Below are the elastic constant C44, Poisson's ratio, longitudinal speed of sound and elastic constant C12 for 16 crystals that contain bismuth. I computed every value with PBEsol in the unnamed plane-wave code.

```
crystal    structure  C44 (GPa)  Poisson's ratio  longitudinal speed of sound (km/s)  C12 (GPa)
ScAlBi2O6     P4/mmm       84.9            0.272                               6.135      131.5
ScAlBi2O6      P-6m2       82.1            0.358                               5.566      134.9
Ba2FeBiO6      Fm-3m       54.6            0.290                               5.463       76.8
Ca6SnBiN2      Fm-3m       46.6            0.198                               5.201       31.2
Ca6SiBiN2      Fm-3m       46.5            0.196                               5.667       29.9
IrBi3           Im-3       35.3            0.286                               3.458       47.9
SrBi2O6        P-31m       34.9            0.304                               4.276       90.5
KBiO2           R-3m       34.0            0.273                               4.337       50.5
Bi4Se3          R-3m       29.9            0.292                               2.862       31.5
YBi2ClO4      P4/mmm       22.5            0.280                               4.114       96.1
LaBiTeO2        I4mm       21.8            0.301                               3.811       52.1
YBi        rock salt       19.6            0.270                               3.557       16.3
Mg4Bi2O       I4/mmm       18.3            0.305                               3.837       27.6
AlGaBi2         P3m1       17.5            0.284                               3.259       31.3
Ga2InBi2P       P3m1       16.5            0.320                               3.255       32.9
Bi2Se3         P-3m1        6.0            0.295                               2.411       23.6
```

Crystals with a higher longitudinal speed of sound mostly have a higher elastic constant C44 as well, though not in every case. YBi2ClO4 and IrBi3 do not fit the trend: longitudinal speed of sound 4.114 km/s against 3.458 km/s, yet elastic constant C44 22.5 GPa against 35.3 GPa, so the elastic constant C44 of YBi2ClO4 is lower. There is one more case of this kind. Although the longitudinal speed of sound of Mg4Bi2O (3.837 km/s) is higher than that of Bi4Se3 (2.862 km/s), the elastic constant C44 of Mg4Bi2O is lower, 18.3 GPa compared with 29.9 GPa for Bi4Se3.